## Change in volume per atom and distance to the site's neighbours for a set of tellurium-doped crystals

The table below gives calculated values of the change in volume per atom and distance to the site's neighbours for 6 tellurium-doped crystals. All calculations used PBEsol as implemented in the unnamed plane-wave code.

<table>
<tr><th>crystal</th><th>crystal structure</th><th>defect</th><th>change in volume (%)</th><th>mean distance to neighbours (Å)</th></tr>
<tr><td>Li2NbOsO6</td><td>R-3</td><td>Te-doped, cell of 40 atoms</td><td>0.108</td><td>1.93</td></tr>
<tr><td>ThSeO</td><td>P4/nmm</td><td>Te-doped, cell of 24 atoms</td><td>1.857</td><td>3.29</td></tr>
<tr><td>MgSnAs2</td><td>R3m</td><td>Te-doped, cell of 28 atoms</td><td>2.290</td><td>2.78</td></tr>
<tr><td>Cr5P4I4</td><td>P3m1</td><td>Te-doped, cell of 26 atoms</td><td>-1.037</td><td>2.68</td></tr>
<tr><td>Si</td><td>diamond</td><td>Te-doped, cell of 54 atoms</td><td>0.798</td><td>2.64</td></tr>
<tr><td>In5Sb2P3</td><td>Imm2</td><td>Te-doped, cell of 30 atoms</td><td>3.304</td><td>2.90</td></tr>
</table>

Crystals with a larger distance to the site's neighbours tend to have a larger change in volume per atom as well. Exceptions do occur. Te-doped ThSeO has a larger distance to the site's neighbours than Te-doped MgSnAs2 (3.29 Å against 2.78 Å), yet its change in volume per atom is smaller (1.857 % against 2.290 %).